Here we collect the mean nearest-neighbour distance and surface energy of 11 films with (001) faces. The values come from calculations with LDA, run in CP2K.

\begin{tabular}{lrrrr}
\hline
crystal & crystal structure & film & mean nearest-neighbour distance (Å) & surface energy (J/m²) \\
\hline
GeO2(001) & rutile & 4.3 Å & 1.756 & 2.73 \\
CoB(001) & Pnma & 3.9 Å & 1.841 & 3.72 \\
TiO2(001) & I4\_1/amd & 12.1 Å & 1.911 & 1.42 \\
ZrN(001) & rock salt & 11.5 Å & 2.215 & 1.79 \\
CdO(001) & rock salt & 18.8 Å & 2.330 & 0.85 \\
Al4Ni3(001) & C2/m & 9.1 Å & 2.349 & 1.79 \\
TiSi2(001) & Cmcm & 5.4 Å & 2.452 & 2.08 \\
In2Ni3Bi2(001) & C2/m & 15.4 Å & 2.568 & 0.95 \\
TiAl4(001) & C2/m & 10.2 Å & 2.666 & 1.43 \\
Al(001) & fcc & 12.1 Å & 2.798 & 1.11 \\
KCl(001) & rock salt & 18.7 Å & 3.039 & 0.20 \\
\hline
\end{tabular}

In this table, the mean nearest-neighbour distance of KCl(001) is the largest, at 3.039 Å. That of GeO2(001) is the smallest, at 1.756 Å. Crystals with a larger mean nearest-neighbour distance mostly have a lower surface energy. An exception is TiSi2(001). Its mean nearest-neighbour distance of 2.452 Å is larger than the 1.911 Å of TiO2(001). Its surface energy of 2.08 J/m² is higher than the 1.42 J/m² of TiO2(001).